### Crystals of space group P2 compared by lattice parameter a and density

This table covers 6 crystals of space group P2. Their lattice parameter a and density were calculated in UPET at the PET-MAD-S 1.6+D3(BJ) level. Unlike the other columns, the mean atomic mass follows directly from the formula.

```
crystal,a (Å),density (g/cm³),mean atomic mass (u)
AlInAg2W4O16,4.9643,7.814,56
MgCdW2O8,4.8349,7.537,53
ZrHfF8,4.9561,5.814,42
Zn2AsBr,7.0371,5.221,71
Li6NbAsO8,4.9689,4.051,21
ScTaCl8,6.1444,3.241,51
```

Of all entries, Zn2AsBr has the largest lattice parameter a, at 7.0371 Å, and MgCdW2O8 the smallest, at 4.8349 Å. Across the table, density and lattice parameter a mostly move in opposite directions, a higher density usually meaning a smaller lattice parameter a. Compare AlInAg2W4O16 and MgCdW2O8: AlInAg2W4O16 has the higher density, 7.814 g/cm³ against 7.537 g/cm³, yet its lattice parameter a of 4.9643 Å is larger than the 4.8349 Å found for MgCdW2O8. For the 3 crystals that contain oxygen, the mean lattice parameter a is 4.9227 Å, compared with 6.0459 Å for all other entries.